We calculated the density of states near the Fermi level and work function of 9 films with (11-20) faces with PBEsol, using GPAW, and collected the results in the table. The structures used here come from an earlier relaxation with r2SCAN, a different method.

```json
[
  {"crystal": "SrZrPI(11-20)", "crystal structure": "R3m", "film": "4.0 Å", "DOS within 0.2 eV of the Fermi level (states/eV per atom)": 1.132, "work function (eV)": 2.782},
  {"crystal": "Ti6NO2(11-20)", "crystal structure": "P-31m", "film": "10.2 Å", "DOS within 0.2 eV of the Fermi level (states/eV per atom)": 1.095, "work function (eV)": 3.354},
  {"crystal": "ScTe(11-20)", "crystal structure": "NiAs type", "film": "18.2 Å", "DOS within 0.2 eV of the Fermi level (states/eV per atom)": 0.820, "work function (eV)": 3.466},
  {"crystal": "Sc2BiP(11-20)", "crystal structure": "P6_3/mmc", "film": "9.4 Å", "DOS within 0.2 eV of the Fermi level (states/eV per atom)": 0.654, "work function (eV)": 4.080},
  {"crystal": "V6Mo(11-20)", "crystal structure": "R-3", "film": "16.7 Å", "DOS within 0.2 eV of the Fermi level (states/eV per atom)": 1.502, "work function (eV)": 4.189},
  {"crystal": "VSi2(11-20)", "crystal structure": "P6_222", "film": "9.8 Å", "DOS within 0.2 eV of the Fermi level (states/eV per atom)": 0.692, "work function (eV)": 4.340},
  {"crystal": "V2AsC(11-20)", "crystal structure": "P6_3/mmc", "film": "4.6 Å", "DOS within 0.2 eV of the Fermi level (states/eV per atom)": 0.945, "work function (eV)": 4.424},
  {"crystal": "V2Ru3Ge2(11-20)", "crystal structure": "R3m", "film": "10.4 Å", "DOS within 0.2 eV of the Fermi level (states/eV per atom)": 0.607, "work function (eV)": 4.589},
  {"crystal": "MoB2(11-20)", "crystal structure": "P6/mmm", "film": "6.0 Å", "DOS within 0.2 eV of the Fermi level (states/eV per atom)": 0.521, "work function (eV)": 5.404}
]
```

Compare the work function and density of states near the Fermi level columns: a larger work function tends to go with a lower density of states near the Fermi level. An exception is V2AsC(11-20): its work function is larger than that of Sc2BiP(11-20) (4.424 eV against 4.080 eV), yet its density of states near the Fermi level is higher (0.945 states/eV per atom against 0.654 states/eV per atom). The same happens with V6Mo(11-20) and Ti6NO2(11-20): the work function of V6Mo(11-20) is larger (4.189 eV against 3.354 eV), but its density of states near the Fermi level of 1.502 states/eV per atom is higher than the 1.095 states/eV per atom of Ti6NO2(11-20). The work function ranges from 2.782 eV for SrZrPI(11-20) up to 5.404 eV for MoB2(11-20).